# Calculated elastic constant C12, minimum optical phonon frequency and volume per atom of crystals that contain copper

What follows is a table of 11 crystals that contain copper. The elastic constant C12, minimum optical phonon frequency and volume per atom given for each were calculated in UPET with PET-OMat-S.

| crystal | C12 (GPa) | min. optical phonon at Γ (cm⁻¹) | volume per atom (Å³) |
|---|---|---|---|
| AlInCu2Te4 (I-4) | 37.5 | 48.31 | 29.5 |
| MnCuAgSiTe4 (I-4) | 39.9 | 42.22 | 29.3 |
| CuInS2 (P-4m2) | 32.3 | 63.89 | 21.7 |
| MgCuBi (P4/nmm) | 26.6 | 10.24 | 21.7 |
| InCuAg2 (I4/mmm) | 103.0 | 67.41 | 17.4 |
| RbCrCuN2 (P-4m2) | 42.5 | 55.69 | 16.3 |
| ZrHfCu2Si4 (P4mm) | 104.4 | 113.32 | 15.4 |
| Al2NiCu (R3m) | 96.1 | 91.36 | 13.4 |
| Al3NiCu2 (P4/mmm) | 125.2 | 117.81 | 12.8 |
| PrCu3C2 (P6/mmm) | 96.7 | 105.38 | 12.2 |
| CoCu3 (Fm-3m) | 151.7 | 180.48 | 11.6 |

The highest elastic constant C12 in the table belongs to CoCu3 (151.7 GPa), the lowest to MgCuBi (26.6 GPa). Crystals with a higher elastic constant C12 tend to have a higher minimum optical phonon frequency as well, though the rule is not without exceptions. One departure from the rule is found in MnCuAgSiTe4, whose elastic constant C12 of 39.9 GPa is higher than the 32.3 GPa of CuInS2, while its minimum optical phonon frequency of 42.22 cm⁻¹ is lower than the 63.89 cm⁻¹ of CuInS2.